Calculated work function and density of states near the Fermi level of films with (001) faces that contain silicon

For 8 films with (001) faces that contain silicon, the work function and density of states near the Fermi level were calculated with PBE using Quantum ESPRESSO, and the results are given below. Geometries were taken from a prior relaxation with PBEsol.

| crystal | crystal structure | film | work function (eV) | DOS within 0.2 eV of the Fermi level (states/eV per atom) |
|---|---|---|---|---|
| TiIrSi2(001) | P2_1/m | 12.0 Å | 4.90 | 0.58 |
| TiWSi(001) | – | 7 Å, W at the surface | 4.89 | 0.71 |
| IrSi(001) | Pnma | 9.4 Å | 4.74 | 0.51 |
| MoSiAs(001) | – | 8 Å, As at the surface | 4.68 | 0.69 |
| NiSi(001) | Pnma | 13.8 Å | 4.43 | 0.40 |
| TiSi2(001) | – | 7 Å, Si at the surface | 4.42 | 0.45 |
| TiSiGe(001) | C2/c | 4.3 Å | 3.90 | 0.78 |
| Ba3AgPt2Si3(001) | – | 10 Å, Ag at the surface | 2.95 | 0.46 |

TiSiGe(001) has the highest density of states near the Fermi level, 0.78 states/eV per atom, while NiSi(001) has the lowest, 0.40 states/eV per atom. Sorting the crystals by work function reveals no clear pattern in the density of states near the Fermi level. Although their work functions are close (4.74 eV for IrSi(001), 4.68 eV for MoSiAs(001)), the density of states near the Fermi level of IrSi(001) is 0.51 states/eV per atom and that of MoSiAs(001) is 0.69 states/eV per atom.